For this report, 11 point defects in crystals that contain tungsten were studied. Their defect formation energy and gap between filled and empty levels, as calculated with rVV10 in the unnamed plane-wave code, are shown in the table.

```
crystal   crystal structure                                                                 defect  defect formation energy (eV)  gap between filled and empty levels (eV)
WMoTe4                P-6m2                                           Mo vacancy, cell of 23 atoms                           2.7                                      0.00
WMoSe4                P-6m2                                      Li interstitial, cell of 25 atoms                          -0.2                                      0.00
W4Te7Se                  Cm                              W vacancy (site 2 of 4), cell of 23 atoms                           1.9                                      0.00
WMoTe2S2              P-6m2  W vacancy, −1.6% biaxial strain in the (0001) plane, cell of 23 atoms                           1.5                                      0.00
WMoO6                    Pm                              O vacancy (site 6 of 6), cell of 31 atoms                           3.6                                      0.00
WMo3Te8                Pmm2                      Mo-on-Te antisite (site 2 of 4), cell of 24 atoms                           3.8                                      0.00
WMoTe3S                P3m1                                      Cu interstitial, cell of 25 atoms                           1.3                                      0.00
WTeS                  P-6m2                       W-on-Te antisite (site 2 of 2), cell of 36 atoms                           3.5                                      0.00
WMo3S8                 Imm2                              S vacancy (site 2 of 4), cell of 23 atoms                           3.1                                      0.20
W4Te5S3                P3m1                             Te vacancy (site 3 of 5), cell of 47 atoms                           1.7                                      0.21
WMoSe2S2                 Pm                              S vacancy (site 2 of 4), cell of 23 atoms                           3.3                                      0.43
```

The Mo-on-Te antisite in WMo3Te8 has the highest defect formation energy in the table (3.8 eV), while the lowest defect formation energy belongs to the Li interstitial in WMoSe4 (-0.2 eV). No clear tendency links the defect formation energy to the gap between filled and empty levels in these results. The defect energies are for neutral defects, with atoms exchanged with the pure elements.